This table holds calculated values of the effective electron mass and formation energy for 7 crystals of four elements. The calculations were done in SIESTA at the RPBE level.

| crystal | structure | electron mass (mₑ) | formation energy (eV/atom) |
|---|---|---|---|
| Cd3SnSe2S2 | P3m1 | 0.250 | -0.5658 |
| Mg2C2S3O3 | C2 | 2.514 | -1.0334 |
| ScGaCu2O4 | P-3m1 | 0.453 | -1.7824 |
| Mg2ZnCdO4 | P4mm | 0.226 | -1.8259 |
| HfSi2GeO8 | Immm | 0.318 | -2.2800 |
| La2InBiO6 | P-6m2 | 0.704 | -2.2998 |
| ScAl2InO6 | R3 | 0.399 | -2.5795 |

For the formation energy, the two extremes are Cd3SnSe2S2, at -0.5658 eV/atom, and ScAl2InO6, at -2.5795 eV/atom. Knowing the effective electron mass of a crystal here tells us little about its formation energy.

Calculations of this kind do not tell us whether all of these crystals can actually be made. Some of them exist only on paper.